For 19 crystals of four elements, we calculated the band gap and mean nearest-neighbour distance with PBEsol as implemented in CP2K.

```
crystal      structure  band gap (eV)  mean nearest-neighbour distance (Å)
HgSnH2O4        Pmc2_1           0.00                               1.4428
SiGeN2O             Cc           3.58                               1.7070
ScInCu2O4        P-31m           1.12                               1.9158
HfTi2NbO8         Pmmm           0.00                               1.9871
ScAl2BiO6       P4/mmm           2.30                               2.0002
Ta2CuAgO6          R32           0.71                               2.0188
MgGa4CdO8        F-43m           2.07                               2.0238
HfRu2MoN2         P4mm           0.00                               2.0598
CdCuSn2O6           R3           0.00                               2.0938
SnGeSiC           P3m1           0.00                               2.1962
Ni5Pd2PtSi8         Pm           0.00                               2.3201
CoAg2SnS4        I-42m           0.00                               2.3202
NiRuSiGe        Pmn2_1           0.00                               2.3646
LuBi2IO4        P4/mmm           1.27                               2.4467
Ba2Sr2CaO5          Cm           2.38                               2.5076
GaIn6As6N          R3m           0.00                               2.5299
Rb2ScAgCl6      P4/mmm           1.77                               2.6995
ZnAg2SnTe4         I-4           0.00                               2.7052
NiAg4PdSn2          Pm           0.00                               2.8087
```

The mean nearest-neighbour distance is largest for NiAg4PdSn2 and smallest for HgSnH2O4. We find no clear link between the band gap and the mean nearest-neighbour distance in this set. Measured band gaps are usually larger than those obtained with PBEsol.